# Crystals of three elements and their band gaps

The table holds 8 crystals of three elements. It lists their band gaps. GPAW was used to compute these with PBE+D3. The structures used here come from a relaxation with PBEsol. The column for mean atomic mass needs no calculation. It follows directly from the formula.

| crystal | mean atomic mass (u) | band gap (eV) |
|---|---|---|
| Al4AsP3 (Cm) | 34.5 | 1.46 |
| MgZn5O6 (R3) | 37.3 | 1.20 |
| AlCuSe2 (I-42d) | 62.1 | 0.98 |
| Li3Ag2F5 (Immm) | 33.2 | 0.89 |
| GaInN2 (P3m1) | 53.1 | 0.36 |
| In4AsN3 (P3m1) | 72.0 | 0.00 |
| Hg5Te4S (Imm2) | 154.5 | 0.00 |
| Cu2GeSe3 (Imm2) | 72.8 | 0.00 |

The mean atomic mass mostly falls as the band gap grows. A few crystals may break this pattern. MgZn5O6 and Li3Ag2F5 go against this tendency. MgZn5O6 has the larger band gap, 1.20 eV against 0.89 eV. Yet its mean atomic mass is higher, 37.3 u against 33.2 u.